Listed here are 10 crystals of three elements together with their mean nearest-neighbour distance and band gap, which were computed with PBE+D4 using CP2K. The mean atomic mass listed in the table is not a result of the calculations but follows directly from the chemical formula.

```
crystal   structure  mean atomic mass (u)  mean nearest-neighbour distance (Å)  band gap (eV)
RbKBr2       P4/mmm                 71.09                               3.4017            4.2
Bi3Te2Se      P-3m1                160.19                               3.0462            0.0
MgCdTe2         R3m                 97.98                               2.8027            1.2
GaIn2Sb3       P3m1                110.77                               2.7530            0.0
As2Te2S         R3m                 87.42                               2.7310            0.4
GaInTe2      P6_3mc                109.94                               2.6980            0.1
AlTlP2          R3m                 73.33                               2.4186            0.5
Zn4Te3O       P-43m                 82.54                               2.2987            0.0
KAgO         I4/mmm                 54.32                               2.2829            1.5
BiSbO4       P2_1/c                 65.79                               2.0321            1.3
```

Taken separately, the 5 crystals that contain tellurium average 0.3 eV in band gap, and the rest average 1.5 eV. The band gap and the mean atomic mass tend to move in opposite directions: where the band gap is larger, the mean atomic mass is mostly lower. The tendency does not hold for every pair. MgCdTe2 has the larger band gap (1.2 eV against 0.0 eV for Zn4Te3O), yet its mean atomic mass of 97.98 u is higher than that of Zn4Te3O, at 82.54 u. Band gaps calculated with PBE+D4 are usually smaller than measured ones.